The table below lists the distance to the site's neighbours and change in volume per atom of 9 point defects in crystals that contain nitrogen, calculated with PET-OMat-S in UPET.

| crystal | crystal structure | defect | mean distance to neighbours (Å) | change in volume (%) |
|---|---|---|---|---|
| MgCN2 | P6_3/mmc | 5.56% B | 1.332 | 0.38 |
| SiGe5N8 | R-3m | B-doped, cell of 28 atoms | 1.743 | −3.34 |
| Si3GeSn2N8 | Pm | 12.5% C | 1.956 | 2.32 |
| AlN | rock salt | Ge-doped, cell of 32 atoms | 2.027 | 0.01 |
| Hf3VN4 | Cmmm | B-doped, cell of 32 atoms | 2.233 | 1.21 |
| Al3Ga3PN5 | P3m1 | S-doped, cell of 36 atoms | 2.317 | 3.95 |
| HfTi5N6 | P2/m | 10% Pb | 2.407 | 6.43 |
| GaAlN2 | P3m1 | 12.5% Si | 2.452 | 7.64 |
| Zr2HfCN2 | P3m1 | 25% P | 2.623 | 7.90 |

Of the crystals in the table, Zr2HfCN2 with 25% P has the largest change in volume per atom, 7.90 %, and B-doped SiGe5N8 the smallest, −3.34 %. In most cases, a crystal with a larger change in volume per atom also has a larger distance to the site's neighbours, though this should be read as a tendency rather than a strict rule.

The tendency does not hold for MgCN2 with 5.56% B and B-doped SiGe5N8. With a larger change in volume per atom (0.38 % against −3.34 %), MgCN2 with 5.56% B still has a smaller distance to the site's neighbours (1.332 Å against 1.743 Å). Splitting the table into the 3 crystals that contain hafnium and those that do not, we find mean values of the change in volume per atom of 5.18 % and 1.83 % respectively.